**Elastic constant C12, volume per atom and transverse speed of sound of crystals of three elements**

I ran SevenNet-l3i5+D3(BJ) calculations in SevenNet for 7 crystals of three elements, and the table collects their elastic constant C12, volume per atom and transverse speed of sound.

| crystal | C12 (GPa) | volume per atom (Å³) | transverse speed of sound (km/s) |
|---|---|---|---|
| NbRhPb (half-Heusler) | 115.63 | 20.22 | 0.914 |
| Ba2Hf7Se16 (R-3) | 45.41 | 25.49 | 1.848 |
| Ga2InAs3 (P6_3mc) | 39.56 | 24.81 | 2.156 |
| AlInAs2 (I-42d) | 48.38 | 25.62 | 2.322 |
| LuYO3 (P3m1) | 155.76 | 13.04 | 2.326 |
| AlAsO3 (R3m) | 115.24 | 11.29 | 3.547 |
| MgSiO3 (R3c) | 167.43 | 8.43 | 5.612 |

Transverse speed of sound ranges from 0.914 km/s for NbRhPb up to 5.612 km/s for MgSiO3. Sorting by volume per atom puts the crystals roughly, but not exactly, in order of falling transverse speed of sound. AlInAs2 does not fit the trend. Compared with NbRhPb, its volume per atom is larger (25.62 Å³ against 20.22 Å³), while its transverse speed of sound is higher (2.322 km/s against 0.914 km/s). Averaged over the 3 crystals that contain oxygen, the transverse speed of sound is 3.828 km/s, against 1.810 km/s for the rest.